Each row gives the maximum atomic spin moment and density of states near the Fermi level of one of 6 point defects in crystals that contain nickel, as calculated with PW91 in VASP 6.6.1. All calculations use structures relaxed earlier with PBE.

```json
[
  {"crystal": "Ni", "crystal structure": "R-3m", "defect": "H interstitial, +1.6% biaxial strain in the (111) plane, cell of 28 atoms", "max. spin moment of an atom (μB)": 0.65, "DOS within 0.4 eV of the Fermi level (states/eV per atom)": 1.5},
  {"crystal": "FeCo6Ni5", "crystal structure": "P3m1", "defect": "20% Pd", "max. spin moment of an atom (μB)": 2.48, "DOS within 0.4 eV of the Fermi level (states/eV per atom)": 1.1},
  {"crystal": "Fe2Ni5", "crystal structure": "Immm", "defect": "20% Co", "max. spin moment of an atom (μB)": 2.63, "DOS within 0.4 eV of the Fermi level (states/eV per atom)": 1.0},
  {"crystal": "FeNi3", "crystal structure": "Cu3Au type", "defect": "25% Zn", "max. spin moment of an atom (μB)": 2.79, "DOS within 0.4 eV of the Fermi level (states/eV per atom)": 0.9},
  {"crystal": "CrNiTe2", "crystal structure": "P-3m1", "defect": "16.7% Sb", "max. spin moment of an atom (μB)": 2.83, "DOS within 0.4 eV of the Fermi level (states/eV per atom)": 0.7},
  {"crystal": "NiCu3", "crystal structure": "Fm-3m", "defect": "Fe-doped, cell of 32 atoms", "max. spin moment of an atom (μB)": 2.65, "DOS within 0.4 eV of the Fermi level (states/eV per atom)": 0.6}
]
```

Maximum atomic spin moment ranges from 0.65 μB for the H interstitial in Ni to 2.83 μB for CrNiTe2 with 16.7% Sb. Where the density of states near the Fermi level is higher, the maximum atomic spin moment is mostly smaller. The tendency fails for FeNi3 with 25% Zn and Fe-doped NiCu3. Although FeNi3 with 25% Zn has the higher density of states near the Fermi level (0.9 states/eV per atom against 0.6 states/eV per atom), its maximum atomic spin moment is larger (2.79 μB against 2.65 μB).